Calculations with MACE-MPA-0+D3(BJ), performed in MACE 0.3.16, provide the Poisson's ratio, density, mean nearest-neighbour distance and elastic constant C44 of the 8 crystals of space group I4mm shown below.

```
crystal      Poisson's ratio  density (g/cm³)  mean nearest-neighbour distance (Å)  C44 (GPa)
Y2Sc4InN7               0.20              5.4                                2.233     139.68
Sr3HfGeO7               0.25              6.4                                2.104      74.08
Sr3HfSnO7               0.26              6.4                                2.178      66.54
Ba2Ca2BiAsS             0.29              4.8                                2.960       7.53
BaLaGaO4                0.31              6.8                                2.165      52.89
ZnSn7O8                 0.34              6.0                                2.198      15.67
ScBiSeO2                0.38              7.4                                2.358       0.91
Na2InAgO2               0.40              5.0                                2.132       0.70
```

In most cases, a crystal with a higher Poisson's ratio than another has the lower elastic constant C44 of the two. Compared with Ba2Ca2BiAsS, BaLaGaO4 has a higher Poisson's ratio (0.31 versus 0.29) but a higher elastic constant C44 (52.89 GPa versus 7.53 GPa), contrary to the general pattern.